Computed formation energy and elastic constant C11 of crystals that contain tin

For 11 crystals that contain tin, the formation energy and elastic constant C11 were computed with UPET using PET-OMat-S. The values are collected in the table below.

```
crystal       structure  formation energy (eV/atom)  C11 (GPa)
HfSnC2             P3m1                      0.1830        223
LiScAuSn          F-43m                     -0.5308         69
LiSnPb2         Heusler                     -0.1071         38
Au3Sn             Fm-3m                     -0.0345         84
PtSnPb4C4          P3m1                      1.1109        134
Al2Sn            P6_222                      0.1646         70
Ni3Ag3Sn2           R3m                      0.1249        153
GeSnC12             R3m                      0.8511        544
Ti2AlSn        P6_3/mmc                     -0.1676         82
Ni2Cu3Au4Sn3       P3m1                      0.0094        115
Si2Sn          I4_1/amd                      0.1463        120
```

The table shows a general tendency for the elastic constant C11 to rise with the formation energy, even if individual crystals depart from it. Counter to this trend, the formation energy of Al2Sn (0.1646 eV/atom) is higher than that of Ni2Cu3Au4Sn3 (0.0094 eV/atom), and yet the elastic constant C11 of Al2Sn (70 GPa) is lower than that of Ni2Cu3Au4Sn3 (115 GPa). A further exception is provided by PtSnPb4C4 and HfSnC2. Although PtSnPb4C4 has the higher formation energy (1.1109 eV/atom against 0.1830 eV/atom), its elastic constant C11 is lower than that of HfSnC2 (134 GPa against 223 GPa). The 3 crystals that contain carbon have a mean elastic constant C11 of 300 GPa, compared with 91 GPa for the rest.